Calculations with r2SCAN in the unnamed plane-wave code were carried out for 15 films that contain oxygen, and the resulting band gap and mean nearest-neighbour distance are collected in the table.

| crystal | crystal structure | film | band gap (eV) | mean nearest-neighbour distance (Å) |
|---|---|---|---|---|
| CuBiTeO(100) | P4/nmm | 6.0 Å | 0.0 | 2.36 |
| MgZn3Cd2O6(10-10) | P31m | 15.3 Å | 1.4 | 1.97 |
| Na3VO4(100) | I-42m | 7.5 Å | 2.6 | 1.89 |
| MgTaNbO6(101) | P-42_1m | 8.4 Å | 3.3 | 1.90 |
| LiTiO2(11-20) | R-3m | 7.2 Å | 0.0 | 1.95 |
| TiNb3O8(010) | Cmmm | 3.5 Å | 0.0 | 1.95 |
| WO2(110) | – | 10 Å, O at the surface | 0.0 | 1.94 |
| Ga2O3(010) | Pbcn | 5.0 Å | 1.8 | 1.87 |
| Ba2YCu3O6(101) | P4/mmm | 11.1 Å | 0.0 | 2.02 |
| Na3BiO4(100) | I-42m | 7.9 Å | 1.1 | 2.08 |
| Sr2Ca2BiSbO(100) | I4mm | 7.1 Å | 0.0 | 2.74 |
| SrW2O6(010) | C2/m | 13.2 Å | 1.7 | 1.93 |
| LiTaO3(11-20) | R3c | 5.1 Å | 4.4 | 1.86 |
| NbGaO4(010) | P2/c | 11.1 Å | 3.2 | 1.89 |
| YSc2Cu3O6(11-20) | – | 10 Å, Y at the surface | 2.1 | 1.87 |

A larger mean nearest-neighbour distance mostly goes together with a smaller band gap in this table. An exception is found for MgTaNbO6(101) and Ga2O3(010): MgTaNbO6(101) has the larger mean nearest-neighbour distance of the two (1.90 Å against 1.87 Å), yet its band gap is larger (3.3 eV against 1.8 eV). Although the mean nearest-neighbour distance is nearly equal for LiTaO3(11-20) (1.86 Å) and YSc2Cu3O6(11-20) (1.87 Å), their band gap differs clearly: 4.4 eV against 2.1 eV.